**Calculated transverse speed of sound, Poisson's ratio and mean nearest-neighbour distance for crystals of space group Pm**

For each of 9 crystals of space group Pm, the transverse speed of sound, Poisson's ratio and mean nearest-neighbour distance were calculated with PET-MAD-S 1.6, using UPET 0.3.1, and are entered in the table.

```json
[
  {"crystal": "BaCa7Pb16", "transverse speed of sound (km/s)": 1.05, "Poisson's ratio": 0.379, "mean nearest-neighbour distance (Å)": 3.255},
  {"crystal": "ZnHg3TeSe2S", "transverse speed of sound (km/s)": 1.46, "Poisson's ratio": 0.355, "mean nearest-neighbour distance (Å)": 2.566},
  {"crystal": "PdPt3Si2Ge2", "transverse speed of sound (km/s)": 2.20, "Poisson's ratio": 0.329, "mean nearest-neighbour distance (Å)": 2.446},
  {"crystal": "Ge5SnN8", "transverse speed of sound (km/s)": 3.55, "Poisson's ratio": 0.310, "mean nearest-neighbour distance (Å)": 1.847},
  {"crystal": "Zn8TeSe2S5", "transverse speed of sound (km/s)": 2.58, "Poisson's ratio": 0.297, "mean nearest-neighbour distance (Å)": 2.370},
  {"crystal": "NbW2CN2", "transverse speed of sound (km/s)": 3.35, "Poisson's ratio": 0.294, "mean nearest-neighbour distance (Å)": 2.045},
  {"crystal": "AlGaIn2SbAs3", "transverse speed of sound (km/s)": 2.38, "Poisson's ratio": 0.279, "mean nearest-neighbour distance (Å)": 2.539},
  {"crystal": "Zn6Be4Te6SeS3", "transverse speed of sound (km/s)": 2.46, "Poisson's ratio": 0.276, "mean nearest-neighbour distance (Å)": 2.358},
  {"crystal": "Sc2Sb2Te5Se", "transverse speed of sound (km/s)": 1.85, "Poisson's ratio": 0.218, "mean nearest-neighbour distance (Å)": 2.870}
]
```

Range of transverse speed of sound: from 1.05 km/s for BaCa7Pb16 up to 3.55 km/s for Ge5SnN8. In crystals whose mean nearest-neighbour distance is larger, the transverse speed of sound is mostly lower. Zn8TeSe2S5 goes against this: its mean nearest-neighbour distance is larger than that of Zn6Be4Te6SeS3 (2.370 Å against 2.358 Å), yet its transverse speed of sound of 2.58 km/s is higher than the 2.46 km/s of Zn6Be4Te6SeS3.